The table below lists the Debye temperature, Poisson's ratio and shear modulus of 12 crystals of space group Amm2, as calculated with GFN1-xTB in tblite 0.8.0. The mean atomic mass is given by the composition and is therefore independent of the calculations reported here.

\begin{tabular}{lrrrr}
\hline
crystal & elastic Debye temperature (K) & mean atomic mass (u) & Poisson's ratio & shear modulus (GPa) \\
\hline
B4PN3 & 1421.3 & 15 & 0.18 & 231.88 \\
B2PN & 822.3 & 17 & 0.30 & 76.74 \\
GeSnC14 & 1183.1 & 22 & 0.23 & 249.20 \\
TiSi3C4 & 795.7 & 23 & 0.28 & 95.91 \\
ZrSi3C4 & 621.4 & 28 & 0.32 & 69.46 \\
HfSi3C4 & 547.8 & 39 & 0.30 & 75.44 \\
Si7Sn & 435.0 & 39 & 0.29 & 39.51 \\
Al4As3P & 352.3 & 45 & 0.31 & 30.46 \\
Al10GaInAs12 & 290.9 & 56 & 0.33 & 25.33 \\
GaIn3AsN3 & 255.7 & 66 & 0.35 & 24.51 \\
AlGa3SbAs3 & 260.9 & 73 & 0.31 & 25.52 \\
In8As5P3 & 203.4 & 87 & 0.36 & 17.54 \\
\hline
\end{tabular}

In general, the higher the Debye temperature, the lower the mean atomic mass, with some exceptions. This does not hold for GeSnC14 and B2PN. The Debye temperature is 1183.1 K for GeSnC14 and 822.3 K for B2PN, while the mean atomic mass is 22 u and 17 u, so the mean atomic mass of GeSnC14 is higher. Averaged over the 5 crystals that contain arsenic, the Debye temperature is 272.6 K. For the remaining crystals the mean is 832.4 K. For the series TiSi3C4 795.7 K, ZrSi3C4 621.4 K, HfSi3C4 547.8 K, which changes one element down a group, the Debye temperature diminishes at each step without interruption. The highest Debye temperature in the table belongs to B4PN3 (1421.3 K), the lowest to In8As5P3 (203.4 K).